**Table of defect formation energy and maximum gap near the Fermi level for lead vacancies in crystals that contain selenium**

For 9 lead vacancies in crystals that contain selenium, the table gives the defect formation energy and maximum gap near the Fermi level as calculated with r2SCAN in GPAW 26.7.0.

| crystal | crystal structure | defect | defect formation energy (eV) | max. gap near the Fermi level (eV) |
|---|---|---|---|---|
| SnPb2Se3 | P-3m1 | Pb vacancy, cell of 23 atoms | 1.353 | 0.28 |
| Pb4Te2SeS | Pmm2 | Pb vacancy (site 3 of 4), cell of 31 atoms | 2.360 | 0.67 |
| Pb3TeSe2 | P2/m | Pb vacancy (site 4 of 4), cell of 23 atoms | 2.323 | 0.74 |
| CdPbTeSe | R3m | Pb vacancy, cell of 27 atoms | 1.908 | 0.78 |
| SnPb4TeSe4 | Cm | Pb vacancy (site 4 of 4), cell of 29 atoms | 1.757 | 0.80 |
| Sn2Pb3Te4Se | R3m | Pb vacancy (site 2 of 3), cell of 29 atoms | 1.522 | 0.81 |
| Pb5Se2S3 | R-3m | Pb vacancy (site 3 of 3), cell of 29 atoms | 2.438 | 0.92 |
| Pb2TeSe | Cm | Pb vacancy (site 6 of 6), cell of 23 atoms | 2.268 | 0.92 |
| SnPb4Te3Se2 | R3m | Pb vacancy (site 2 of 4), cell of 29 atoms | 1.811 | 0.99 |

The Pb vacancy in SnPb4Te3Se2 shows the largest maximum gap near the Fermi level in the table, at 0.99 eV, while the Pb vacancy in SnPb2Se3 has the smallest, at 0.28 eV. Across the table, maximum gap near the Fermi level and defect formation energy vary without a clear pattern between them.